### Values of formation energy and effective electron mass obtained for crystals of two elements

Calculations with PBEsol in GPAW gave the formation energy and effective electron mass of 8 crystals of two elements, which are collected in the table below.

| crystal | structure | formation energy (eV/atom) | electron mass (mₑ) |
|---|---|---|---|
| SnC | P3m1 | 0.7404 | 0.09 |
| In2S3 | Cc | -0.5740 | 0.19 |
| Ge3N4 | P31c | -0.1450 | 0.25 |
| Si7Ge5 | P3m1 | 0.0311 | 0.27 |
| Na2S | antifluorite | -1.0803 | 0.28 |
| SiGe | P-6m2 | 0.0309 | 0.31 |
| Si3N4 | P6_3/m | -1.1729 | 0.50 |
| SrO | rock salt | -2.7925 | 0.51 |

The formation energy ranged from -2.7925 eV/atom for SrO to 0.7404 eV/atom for SnC. On the whole, where the formation energy was higher, the effective electron mass was smaller. Compared with In2S3, Si7Ge5 had a higher formation energy, 0.0311 eV/atom against -0.5740 eV/atom, and yet a larger effective electron mass, 0.27 mₑ against 0.19 mₑ, contrary to the tendency. A mean formation energy of -0.0277 eV/atom was found for the 3 crystals that contain germanium, against -0.9759 eV/atom for the rest.